**Hydrogen interstitials compared by maximum gap near the Fermi level and maximum shift of a host atom**

The table covers 15 hydrogen interstitials. For each one it lists the maximum gap near the Fermi level and maximum shift of a host atom, as calculated in VASP with r2SCAN.

| crystal | crystal structure | defect | max. gap near the Fermi level (eV) | max. shift of a host atom (Å) |
|---|---|---|---|---|
| Cd4Hg2SeS5 | P3m1 | H interstitial, cell of 37 atoms | 0.404 | 0.812 |
| GaAs | zinc blende | H interstitial, cell of 33 atoms | 0.647 | 0.552 |
| ZnCdTe2 | P3m1 | H interstitial, cell of 37 atoms | 1.206 | 0.533 |
| TaCu3S4 | P-43m | H interstitial, cell of 33 atoms | 1.278 | 0.491 |
| GaInAs2 | Cm | H interstitial, cell of 25 atoms | 0.341 | 0.476 |
| Rb3CuO2 | P2_1/c | H interstitial, cell of 25 atoms | 1.208 | 0.413 |
| Al8SbAs7 | Pm | H interstitial, cell of 33 atoms | 1.601 | 0.405 |
| MgZn4O5 | Cm | H interstitial, cell of 31 atoms | 1.522 | 0.364 |
| GeSn3O8 | Pmmm | H interstitial, cell of 25 atoms | 1.668 | 0.260 |
| NbAlPb2O6 | Pmm2 | H interstitial, cell of 31 atoms | 1.575 | 0.227 |
| ScAl3N4 | Pm-3m | H interstitial, cell of 33 atoms | 2.616 | 0.220 |
| RbLuO2 | R-3m | H interstitial, cell of 29 atoms | 3.334 | 0.204 |
| Au2O3 | Fdd2 | H interstitial, cell of 31 atoms | 1.009 | 0.122 |
| TaVO5 | Pnma | H interstitial, cell of 29 atoms | 2.284 | 0.024 |
| AlF3 | ReO3 type | H interstitial, cell of 33 atoms | 4.771 | 0.012 |

Compare maximum shift of a host atom and maximum gap near the Fermi level and you find that the larger the maximum shift of a host atom, the smaller the maximum gap near the Fermi level, in most but not all cases. The H interstitial in Al8SbAs7 and the H interstitial in Au2O3 run against this: the H interstitial in Al8SbAs7 has the larger maximum shift of a host atom (0.405 Å against 0.122 Å), yet its maximum gap near the Fermi level is larger (1.601 eV against 1.009 eV).